## The minimum direct gaps of crystals that contain oxygen

The values in the table were not taken from experiment but calculated with vdW-DF-cx in SIESTA 5.4.2: they gave the minimum direct gaps of 10 crystals that contain oxygen. The structures used here had first been relaxed with a different method, PBE. We obtained the mean atomic mass from the formula of each crystal, not from the calculations.

| crystal | mean atomic mass (u) | minimum direct gap (eV) |
|---|---|---|
| HfO2 (P2_1/c) | 70 | 3.987 |
| YAlO3 (I4/mcm) | 33 | 3.655 |
| BaHf2SnO6 (P4/mmm) | 71 | 3.124 |
| Zr2TiO6 (P-3m1) | 36 | 2.039 |
| HfSnPb2O6 (Pmm2) | 81 | 2.023 |
| MgZnIn4O8 (F-43m) | 48 | 1.450 |
| AlInCdO4 (Imma) | 45 | 1.347 |
| NbGaPb2O6 (P4/mmm) | 67 | 1.209 |
| ZnIn4HgO8 (F-43m) | 61 | 0.625 |
| InCuO2 (R-3m) | 53 | 0.525 |

The largest minimum direct gap in the table belonged to HfO2, at 3.987 eV, while InCuO2 had the smallest minimum direct gap, at 0.525 eV. We found no clear connection between minimum direct gap and mean atomic mass among these crystals. The crystals Zr2TiO6 and HfSnPb2O6 had nearly the same minimum direct gap, 2.039 eV and 2.023 eV, but clearly different mean atomic masses, 36 u and 81 u.